Below are mean nearest-neighbour distances for 13 crystals of space group Im-3m that contain platinum, as obtained from calculations with r2SCAN in VASP. Mean atomic masses are derived from the formulas, not from the calculations.

| crystal | mean atomic mass (u) | mean nearest-neighbour distance (Å) |
|---|---|---|
| Tl4Pt | 203 | 2.8719 |
| Zr4Pt7Ge6 | 127 | 2.6781 |
| Ag4Pt | 125 | 2.6216 |
| Au4Pt | 197 | 2.6012 |
| Zn7Pt3 | 104 | 2.5591 |
| In4Pt | 131 | 2.7340 |
| Hg4Pt | 199 | 2.7298 |
| Al3Ni4Pt | 64 | 2.5056 |
| Cd7Pt3 | 137 | 2.7769 |
| In7Pt3 | 139 | 2.7962 |
| Pt3Sn7 | 142 | 2.8076 |
| Li4Pt | 45 | 2.4983 |
| Ga7Pt3 | 107 | 2.5797 |

Mean nearest-neighbour distance and mean atomic mass tend to move together here. Crystals with a larger mean nearest-neighbour distance mostly show a higher mean atomic mass. The tendency does not hold for In4Pt compared with Au4Pt. With mean nearest-neighbour distance values of 2.7340 Å and 2.6012 Å, their mean atomic masses are 131 u and 197 u, so the mean atomic mass of In4Pt is lower.

In7Pt3 and Hg4Pt also depart from the tendency. In7Pt3 has the larger mean nearest-neighbour distance, 2.7962 Å compared with 2.7298 Å, but its mean atomic mass of 139 u is lower than the 199 u of Hg4Pt. The largest mean nearest-neighbour distance in the table belongs to Tl4Pt (2.8719 Å), the smallest to Li4Pt (2.4983 Å).